The table below gives the change in volume per atom, distance to the site's neighbours and maximum gap near the Fermi level of 6 zirconium-doped crystals that contain tin, all calculated with r2SCAN in VASP.

```
crystal     crystal structure                      defect  change in volume (%)  mean distance to neighbours (Å)  max. gap near the Fermi level (eV)
ThPdSn           half-Heusler  Zr-doped, cell of 24 atoms                  -2.1                           2.8041                               0.452
Hf2Sn2TeS7                 Cm  Zr-doped, cell of 24 atoms                   0.3                           2.5746                               0.252
HfSn3O8                  Pmmm  Zr-doped, cell of 24 atoms                   0.8                           2.0986                               2.543
SnO2                 P4_2/mnm  Zr-doped, cell of 24 atoms                   0.9                           2.0954                               2.184
Hf2SiSnO8               I-4m2  Zr-doped, cell of 24 atoms                   0.6                           2.0636                               4.186
ThPtSn           half-Heusler  Zr-doped, cell of 24 atoms                  -2.1                           2.7899                               0.870
```

The maximum gap near the Fermi level ranges from 0.252 eV for Zr-doped Hf2Sn2TeS7 up to 4.186 eV for Zr-doped Hf2SiSnO8. There is a general tendency for the maximum gap near the Fermi level to be smaller where the distance to the site's neighbours is larger.

There are exceptions, such as Zr-doped ThPdSn compared with Zr-doped Hf2Sn2TeS7. The distance to the site's neighbours is larger for Zr-doped ThPdSn, at 2.8041 Å rather than 2.5746 Å, and yet the maximum gap near the Fermi level is larger, at 0.452 eV rather than 0.252 eV. The mean maximum gap near the Fermi level is 2.971 eV for the 3 crystals that contain oxygen and 0.525 eV for all the others.